**Calculated change in volume per atom, maximum atomic spin moment, gap between filled and empty levels and distance to the site's neighbours across sulfur-doped crystals**

For 7 sulfur-doped crystals, the table reports change in volume per atom, maximum atomic spin moment, gap between filled and empty levels and distance to the site's neighbours. All entries come from r2SCAN+rVV10 calculations run in the unnamed code.

```
crystal,crystal structure,defect,change in volume (%),max. spin moment of an atom (μB),gap between filled and empty levels (eV),mean distance to neighbours (Å)
PbI2,P3m1,"S-doped, cell of 36 atoms",-1.85,0.3,0.00,2.7782
LiCl,Immm,"S-doped, +1.5% biaxial strain in the (110) plane, cell of 54 atoms",-0.33,0.6,0.91,2.5811
SrHBr,P4/nmm,"S-doped, cell of 48 atoms",-0.31,0.6,0.86,3.0938
CaF2,fluorite,"S-doped, cell of 48 atoms",3.39,0.6,0.00,2.6276
Te6Br2O11,Cmcm,"S-doped, cell of 38 atoms",-0.64,0.7,0.63,3.5065
CaV2O5,Pmmn,"S-doped, cell of 32 atoms",3.62,0.9,0.62,2.0694
Mg2VO3,Immm,"S-doped, cell of 36 atoms",4.44,2.3,2.04,2.2995
```

- Values of distance to the site's neighbours range from 2.0694 Å for S-doped CaV2O5 up to 3.5065 Å for S-doped Te6Br2O11.
- In general, a larger change in volume per atom goes with a smaller distance to the site's neighbours in this table.
- For S-doped SrHBr (change in volume per atom -0.31 %, distance to the site's neighbours 3.0938 Å) and S-doped PbI2 (change in volume per atom -1.85 %, distance to the site's neighbours 2.7782 Å), the tendency fails: the larger change in volume per atom belongs to S-doped SrHBr, yet its distance to the site's neighbours is larger.